## Calculated values for crystals of space group P4/mmm that contain nitrogen: volume per atom, density of states near the Fermi level and minimum optical phonon frequency

Each of the 9 crystals of space group P4/mmm that contain nitrogen in the table has been treated with PBE in the unnamed plane-wave code, and the volume per atom, density of states near the Fermi level and minimum optical phonon frequency given there are the results of these calculations.

<table>
<tr><th>crystal</th><th>volume per atom (Å³)</th><th>DOS within 0.2 eV of the Fermi level (states/eV per atom)</th><th>min. optical phonon at Γ (cm⁻¹)</th></tr>
<tr><td>Cr2CN</td><td>8.7</td><td>0.733</td><td>104.0</td></tr>
<tr><td>NbRuN2</td><td>10.4</td><td>0.534</td><td>−243.0</td></tr>
<tr><td>TaNbN2</td><td>10.8</td><td>0.414</td><td>−301.0</td></tr>
<tr><td>ZrNbN2</td><td>11.4</td><td>0.456</td><td>151.4</td></tr>
<tr><td>Zr3TiN4</td><td>11.6</td><td>0.383</td><td>137.5</td></tr>
<tr><td>Sc2CN</td><td>12.1</td><td>0.444</td><td>236.1</td></tr>
<tr><td>In2CN</td><td>13.5</td><td>0.478</td><td>111.8</td></tr>
<tr><td>Mg6Zn2CN</td><td>16.5</td><td>0.331</td><td>93.4</td></tr>
<tr><td>Mg6Zn2PN</td><td>19.6</td><td>0.379</td><td>−145.4</td></tr>
</table>

At the upper end of the volume per atom values stands Mg6Zn2PN with 19.6 Å³. The lower end is held by Cr2CN, with 8.7 Å³. Broadly speaking, volume per atom and density of states near the Fermi level move in opposite directions: the crystals whose volume per atom is larger mostly show a lower density of states near the Fermi level. Counter to this trend, the volume per atom of In2CN (13.5 Å³) is larger than that of TaNbN2 (10.8 Å³), and yet the density of states near the Fermi level of In2CN (0.478 states/eV per atom) is higher than that of TaNbN2 (0.414 states/eV per atom). Calculated with PBE, volumes are usually slightly above the measured values and densities slightly below them. When a phonon frequency in the table is negative, it stands for an imaginary frequency. The structure in question is then not stable in this form.